# Values of minimum direct gap and effective hole mass for a set of sheets that contain tellurium

Below are the minimum direct gap and effective hole mass of 11 sheets that contain tellurium. None of these numbers comes from experiment. They were all calculated in VASP at the rev-vdW-DF2 level.

```
crystal               form  minimum direct gap (eV)  hole mass (mₑ)
Sb4Te4SeS         2 layers                    0.371           0.366
BiSb5Te9          2 layers                    0.440           0.210
SnPbTe2           3 layers                    0.468           0.122
Bi3SbTe6          2 layers                    0.525           0.258
GeBi2Te4          2 layers                    0.612           0.272
ScGeBiTe4     single layer                    0.919           0.410
BiSb5Te7Se2   single layer                    0.924           0.353
Ga3In3Te2Se4      2 layers                    0.966           1.881
WTe2              2 layers                    1.067           0.415
WMoTeSe3          2 layers                    1.197           1.202
W2TeSe3       single layer                    1.448           0.475
```

Start with the extremes. Ga3In3Te2Se4 has the largest effective hole mass in the table, at 1.881 mₑ. SnPbTe2 has the smallest, at 0.122 mₑ. The minimum direct gap and the effective hole mass tend to rise together in this table. A crystal with a larger minimum direct gap will most often have a larger effective hole mass. A few may break the pattern. Not every pair follows the trend. For Bi3SbTe6 the minimum direct gap is 0.525 eV and the effective hole mass is 0.258 mₑ. For Sb4Te4SeS they are 0.371 eV and 0.366 mₑ. So Bi3SbTe6 has the larger minimum direct gap, but its effective hole mass is smaller. A further case is W2TeSe3 versus Ga3In3Te2Se4. W2TeSe3 has the larger minimum direct gap, 1.448 eV compared with 0.966 eV. Even so, its effective hole mass is smaller. It comes to 0.475 mₑ, while Ga3In3Te2Se4 has 1.881 mₑ.